# Results for crystals of space group Cm: band gaps

The table below lists the band gaps of 8 crystals of space group Cm, which I calculated with optB88-vdW in VASP. Prior to these calculations, the crystal structures were relaxed with PBEsol. I derived the mean atomic mass from the chemical formula, not from the calculations.

| crystal | band gap (eV) | mean atomic mass (u) |
|---|---|---|
| In2SiGeO7 | 2.576 | 40.21 |
| Al2SiGeO7 | 3.751 | 24.24 |
| Ga2SiGeO7 | 2.840 | 32.01 |
| AlGaIn2P4 | 1.083 | 56.28 |
| GaInTeSe | 0.000 | 97.78 |
| Ta2Nb2AsP3 | 0.000 | 89.44 |
| Ti3W3C5 | 0.000 | 68.65 |
| CsK3Se6 | 0.761 | 72.40 |

The band gap and the mean atomic mass mostly move in opposite directions in this table: a larger band gap usually goes with a lower mean atomic mass. The tendency does not hold for CsK3Se6 and Ti3W3C5. The band gap of CsK3Se6 is larger (0.761 eV, against 0.000 eV for Ti3W3C5). Its mean atomic mass is higher (72.40 u, against 68.65 u).